The table holds calculated electronic permittivity, transverse speed of sound and Poisson's ratio of 9 crystals of space group Cm. Method: PBEsol. Program: unnamed code.

| crystal | electronic relative permittivity | transverse speed of sound (km/s) | Poisson's ratio |
|---|---|---|---|
| GaBP2 | 10.888 | 4.72 | 0.21 |
| Mg3Be2CdTe6 | 6.768 | 1.91 | 0.33 |
| La2SiGeO7 | 3.522 | 2.39 | 0.38 |
| CaMg2ZnCd2Se6 | 5.832 | 1.63 | 0.39 |
| Al3GaIn2P6 | 9.520 | 3.40 | 0.28 |
| Sc2TiSnO7 | 4.217 | 3.26 | 0.35 |
| Na2LiTaSe3S | 2.730 | 1.16 | 0.31 |
| AlGaInP3 | 9.955 | 3.32 | 0.27 |
| LuYO3 | 4.492 | 2.81 | 0.30 |

- GaBP2 has the highest electronic permittivity in the table, 10.888. The lowest electronic permittivity belongs to Na2LiTaSe3S, with 2.730.
- Sorted by transverse speed of sound, the crystals show a mostly rising electronic permittivity. A crystal with a higher transverse speed of sound usually has a higher electronic permittivity.
- Sc2TiSnO7 and Mg3Be2CdTe6 break the trend. The transverse speed of sound is higher for Sc2TiSnO7 (3.26 km/s) than for Mg3Be2CdTe6 (1.91 km/s). The electronic permittivity is lower for Sc2TiSnO7 (4.217) than for Mg3Be2CdTe6 (6.768).
- Sc2TiSnO7 and AlGaInP3 have nearly the same transverse speed of sound, 3.26 km/s and 3.32 km/s. Their electronic permittivity differs clearly: 4.217 against 9.955.
- The mean electronic permittivity is 10.121 for the 3 crystals that contain phosphorus. It is 4.593 for the rest.